# The volume per atom, density and density of states near the Fermi level of crystals that contain ruthenium

For 6 crystals that contain ruthenium, the volume per atom, density and density of states near the Fermi level come from calculations with SCAN+rVV10 in VASP 6.6.1. The table collects them. Unlike the other columns, the mean atomic mass was not calculated. It is taken from the formula.

```
crystal               volume per atom (Å³)  density (g/cm³)  mean atomic mass (u)  DOS within 0.2 eV of the Fermi level (states/eV per atom)
Al2Ru (antifluorite)                 16.11            5.328                    52                                                       0.38
Ti5Ru3 (P4/mmm)                      14.82            7.600                    68                                                       0.70
Rh2Ru (Immm)                         13.40           12.672                   102                                                       0.86
Ta3Ru (Fm-3m)                        16.21           16.486                   161                                                       0.58
PtRu (P4/mmm)                        13.91           17.675                   148                                                       1.22
Pt3Ru (P4/mmm)                       14.34           19.875                   172                                                       1.12
```

Crystals with a higher density mostly have a higher mean atomic mass as well. PtRu and Ta3Ru go against this. PtRu has a higher density (17.675 g/cm³ against 16.486 g/cm³), yet its mean atomic mass is lower (148 u against 161 u). The volume per atom of Ta3Ru is 16.21 Å³. For PtRu it is 13.91 Å³. This larger volume makes Ta3Ru the less dense crystal, despite its heavier atoms. The density ranges from 5.328 g/cm³ for Al2Ru to 19.875 g/cm³ for Pt3Ru.